With PBE in the unnamed plane-wave code, the bulk modulus and volume per atom were calculated for 8 crystals that contain platinum, and the table collects the results.

```
crystal               bulk modulus (GPa)  volume per atom (Å³)
Cs3KPt2C4 (P3m1)                      34                 28.91
PdPtSn2 (P-3m1)                      113                 20.82
Zn2NiPt (Pmmm)                       159                 13.41
Au3Pt (Cu3Au type)                   164                 17.32
PtSi (Pnma)                          173                 15.38
Pt2Ge (I4/mmm)                       177                 17.08
Pt2Si (antifluorite)                 209                 15.76
Mn6PtIr (P-6m2)                      281                 11.81
```

Crystals with a higher bulk modulus tend to have a smaller volume per atom. An exception is Pt2Ge: its bulk modulus is higher than that of Zn2NiPt (177 GPa against 159 GPa), yet its volume per atom is larger (17.08 Å³ against 13.41 Å³). No crystal in the table exceeds the volume per atom of Cs3KPt2C4 (28.91 Å³), and none falls below that of Mn6PtIr (11.81 Å³).